Table of maximum gap near the Fermi level and defect formation energy for point defects in crystals that contain silicon

The table holds calculated maximum gap near the Fermi level and defect formation energy. It covers 15 point defects in crystals that contain silicon. The method is PBEsol, and the program is VASP.

| crystal | crystal structure | defect | max. gap near the Fermi level (eV) | defect formation energy (eV) |
|---|---|---|---|---|
| Si2CO6 | C2 | C vacancy, cell of 35 atoms | 4.720 | 10.00 |
| SiO2 | P3_121 | O interstitial, cell of 28 atoms | 4.640 | 1.98 |
| Ba3Si6N4O9 | P3 | O vacancy (site 1 of 3), cell of 43 atoms | 4.287 | 5.57 |
| Si3N4 | P31c | H interstitial, cell of 29 atoms | 4.269 | 3.64 |
| Na2Si2Se5 | Cmcm | H interstitial, cell of 37 atoms | 2.300 | 2.03 |
| Si2GeSnO8 | Imm2 | O vacancy (site 3 of 4), cell of 35 atoms | 2.005 | 4.99 |
| SiGeSn2O8 | Pm | Sn-on-Ge antisite, cell of 48 atoms | 1.644 | 0.13 |
| SiC | wurtzite | Si vacancy, cell of 47 atoms | 1.393 | 7.73 |
| SiGeSnN4 | Pm | Sn-on-Ge antisite (site 1 of 2), cell of 28 atoms | 1.284 | 1.50 |
| SiSnC2 | P3m1 | C vacancy (next to 1 Si and 3 Sn), cell of 35 atoms | 0.750 | 1.00 |
| Si | diamond | Si interstitial, cell of 33 atoms | 0.430 | 3.32 |
| Be2SiGeAs4 | I-4 | Si-on-Be antisite (site 2 of 2), cell of 40 atoms | 0.418 | 2.16 |
| Si2Ge5 | C2/m | O interstitial, cell of 29 atoms | 0.311 | -2.23 |
| SiGe5 | I-4m2 | Ge-on-Si antisite, cell of 30 atoms | 0.267 | -0.01 |
| Si7Ge | P-43m | Li interstitial, cell of 33 atoms | 0.252 | 0.12 |

The defect formation energy ranges from -2.23 eV for the O interstitial in Si2Ge5 to 10.00 eV for the C vacancy in Si2CO6. Crystals with a higher defect formation energy mostly have a larger maximum gap near the Fermi level as well. The Si vacancy in SiC and the O interstitial in SiO2 run against this tendency. The defect formation energy of the Si vacancy in SiC is higher, at 7.73 eV against 1.98 eV. Yet its maximum gap near the Fermi level is smaller, at 1.393 eV against 4.640 eV. The Si-on-Be antisite in Be2SiGeAs4 and the Sn-on-Ge antisite in SiGeSn2O8 likewise break the pattern. The defect formation energy is higher for the Si-on-Be antisite in Be2SiGeAs4 (2.16 eV) than for the Sn-on-Ge antisite in SiGeSn2O8 (0.13 eV). The maximum gap near the Fermi level of the Si-on-Be antisite in Be2SiGeAs4 (0.418 eV) is still smaller than that of the Sn-on-Ge antisite in SiGeSn2O8 (1.644 eV). The 3 crystals that contain carbon have a mean defect formation energy of 6.24 eV. The others have a mean of 1.93 eV. The defects carry no charge. Atoms added or removed are taken from or given to the pure elements.